**Table: transverse speed of sound and shear modulus for crystals that contain vanadium**

Below are 12 crystals that contain vanadium with their transverse speed of sound and shear modulus. The values were calculated with MACE-MPA-0, using MACE.

\begin{tabular}{lrrr}
\hline
crystal & structure & transverse speed of sound (km/s) & shear modulus (GPa) \\
\hline
NbVO4 & Imm2 & 2.56 & 20 \\
V2Zn5Al & C222 & 2.33 & 35 \\
Zr2V3Ni & R-3m & 2.29 & 35 \\
HfV2Co2 & I4/mmm & 1.96 & 35 \\
ZrVH4 & R-3m & 3.04 & 47 \\
ZrVN & Pmn2\_1 & 3.07 & 62 \\
TiVO4 & P2\_12\_12\_1 & 4.06 & 68 \\
ZrVCo2Si2 & Pmn2\_1 & 3.53 & 81 \\
NbVSiC & P4/mmm & 3.70 & 83 \\
VMoGe3As & Cm & 3.30 & 87 \\
Hf2Nb3VN6 & P3m1 & 3.06 & 91 \\
VWGe4 & P4/mmm & 3.31 & 105 \\
\hline
\end{tabular}

The transverse speed of sound ranges from 1.96 km/s for HfV2Co2 to 4.06 km/s for TiVO4. There is a tendency for the transverse speed of sound to be higher in crystals whose shear modulus is higher. Hf2Nb3VN6 and TiVO4 go against this. The shear modulus of Hf2Nb3VN6 is higher (91 GPa against 68 GPa), but its transverse speed of sound is lower (3.06 km/s against 4.06 km/s).

These results say nothing about whether every crystal here can be made, and some exist only on paper.